The following table gives calculated volumes per atom for 6 crystals that contain tellurium. The calculations used PBE and were carried out with VASP. Mean atomic masses are included for reference. They follow from the formula of each crystal.

| crystal | structure | mean atomic mass (u) | volume per atom (Å³) |
|---|---|---|---|
| Na3ScTe | P4mm | 48.3 | 29.1 |
| Ga2PdTe3 | P-6m2 | 104.8 | 28.9 |
| Te2Se | R-3m | 111.4 | 28.6 |
| ScSbTe4 | P4/mmm | 112.9 | 31.8 |
| In3SbTe2 | P-3m1 | 120.2 | 30.2 |
| Pt3Te | P4/mmm | 178.2 | 17.6 |

Within the table, the volume per atom is largest for ScSbTe4, at 31.8 Å³, and smallest for Pt3Te, at 17.6 Å³. No systematic connection between the volume per atom and the mean atomic mass is apparent in these data. Na3ScTe and Te2Se have nearly the same volume per atom (29.1 Å³ and 28.6 Å³) but clearly different values of the mean atomic mass (48.3 u and 111.4 u).